This table collects 17 films with (11-20) faces together with their minimum direct gap and electron affinity. The values come from calculations with PBE+D3, run in GPAW. A different method, PBEsol, was used earlier to relax the crystal structures.

\begin{tabular}{lrrrr}
\hline
crystal & crystal structure & film & minimum direct gap (eV) & electron affinity (eV) \\
\hline
SiC(11-20) & wurtzite & 7.7 Å, H-capped & 3.05 & 2.12 \\
SrAl2Si2(11-20) & P-3m1 & 8.4 Å & 0.81 & 3.21 \\
HgZnTe2(11-20) & P3m1 & 4.4 Å & 2.13 & 3.27 \\
ZnS(11-20) & wurtzite & 5.7 Å & 2.89 & 3.35 \\
GaIn2P3(11-20) & P3m1 & 4.1 Å & 2.10 & 3.51 \\
Mg2AsCl(11-20) & R3m & 4.4 Å & 2.07 & 3.63 \\
Hg2AsI(11-20) & R3m & 9.0 Å & 1.41 & 3.73 \\
AlP(11-20) & wurtzite & 7.7 Å & 1.92 & 3.84 \\
GaInBP3(11-20) & P3m1 & 3.7 Å & 1.65 & 3.85 \\
Cd2SnTeSe2(11-20) & P-3m1 & 4.2 Å & 1.49 & 3.85 \\
AlGa2SbP2(11-20) & P3m1 & 8.0 Å & 1.24 & 3.97 \\
MgGeN2(11-20) & P3m1 & 8.0 Å & 0.87 & 4.01 \\
AlGa2SbAs2(11-20) & P3m1 & 8.3 Å & 1.15 & 4.04 \\
GaInSbAs(11-20) & P3m1 & 6.4 Å & 0.82 & 4.50 \\
AlInSbAs(11-20) & R3m & 6.5 Å & 0.44 & 4.54 \\
BeSiP2(11-20) & R3m & 7.2 Å & 0.93 & 4.81 \\
AlGaInP3(11-20) & P3m1 & 5.9 Å & 0.70 & 4.91 \\
\hline
\end{tabular}

Of all the crystals in the table, AlGaInP3(11-20) has the largest electron affinity, 4.91 eV, and SiC(11-20) has the smallest, 2.12 eV. Crystals with a larger electron affinity mostly have a smaller minimum direct gap. The trend is not followed by GaInBP3(11-20) and SrAl2Si2(11-20). The electron affinity of GaInBP3(11-20) is larger (3.85 eV, against 3.21 eV for SrAl2Si2(11-20)), while the minimum direct gap of GaInBP3(11-20), at 1.65 eV, is larger than the 0.81 eV of SrAl2Si2(11-20). We can split the table into two groups: 5 crystals that contain indium, with a mean electron affinity of 4.26 eV, and the rest, with a mean of 3.65 eV. SrAl2Si2(11-20) and HgZnTe2(11-20) are close in electron affinity, 3.21 eV against 3.27 eV, yet they differ clearly in minimum direct gap, 0.81 eV against 2.13 eV.